Calculated density and volume per atom for crystals that contain oxygen

For 12 crystals that contain oxygen, the density and volume per atom were calculated with r2SCAN+rVV10, using VASP, and are collected in the following table. The mean atomic mass in the table was not calculated but follows from the formula of each crystal.

| crystal | structure | density (g/cm³) | mean atomic mass (u) | volume per atom (Å³) |
|---|---|---|---|---|
| Sn6O | P-31c | 7.457 | 104.0 | 23.2 |
| BiBrO | P4/nmm | 8.085 | 101.6 | 20.9 |
| CdPbO2 | P4/nmm | 8.727 | 87.9 | 16.7 |
| BaPbO3 | I4/mcm | 8.329 | 78.5 | 15.7 |
| SnPbO3 | cubic perovskite | 9.207 | 74.8 | 13.5 |
| MnBiO3 | R3 | 8.543 | 62.4 | 12.1 |
| LaAgO3 | P6_3cm | 6.432 | 59.0 | 15.2 |
| RbKW2O6 | Fm-3m | 7.971 | 58.8 | 12.3 |
| WGeO4 | P2/c | 6.585 | 53.4 | 13.5 |
| Li3TaO4 | I-43m | 6.002 | 33.2 | 9.2 |
| K4TiO4 | P-1 | 2.662 | 29.8 | 18.6 |
| MgO | rock salt | 3.648 | 20.2 | 9.2 |

Where the mean atomic mass is higher, the volume per atom is mostly larger too. An exception is seen with MnBiO3 and K4TiO4: MnBiO3 has the higher mean atomic mass (62.4 u against 29.8 u), yet its volume per atom (12.1 Å³) is smaller than that of K4TiO4 (18.6 Å³).